### Bulk modulus and volume per atom for a set of crystals of three elements

The values below are calculated, not measured. They give the bulk modulus and volume per atom of 12 crystals of three elements, from PBE+D4 runs in CP2K 2026.2.

| crystal | structure | bulk modulus (GPa) | volume per atom (Å³) |
|---|---|---|---|
| Cd4SeS3 | P-43m | 55.18 | 26.392 |
| ZnCdSe2 | R3m | 54.83 | 25.841 |
| Cd2SeS | P-4m2 | 53.09 | 27.243 |
| Cd4Se3S | P-43m | 51.03 | 28.117 |
| In3SbAs2 | I-4m2 | 49.39 | 30.848 |
| GaInSb2 | P3m1 | 45.86 | 32.143 |
| Hg2TeSe | P-4m2 | 43.48 | 32.658 |
| HgCdTe2 | P-4m2 | 37.66 | 35.402 |
| BaLiCl3 | cubic perovskite | 36.69 | 22.858 |
| CaMgCl4 | C2/m | 21.86 | 24.774 |
| K3SbTe4 | I-43m | 14.29 | 37.480 |
| CsRb3H4 | Pm-3m | 11.60 | 28.024 |

- Cd4SeS3 has the highest bulk modulus in the table, 55.18 GPa. CsRb3H4 has the lowest, 11.60 GPa.
- The bulk modulus does not follow the volume per atom in any clear way here.
- Cd4Se3S and CsRb3H4 are close in volume per atom, with 28.117 Å³ and 28.024 Å³. In bulk modulus they are far apart, at 51.03 GPa and 11.60 GPa.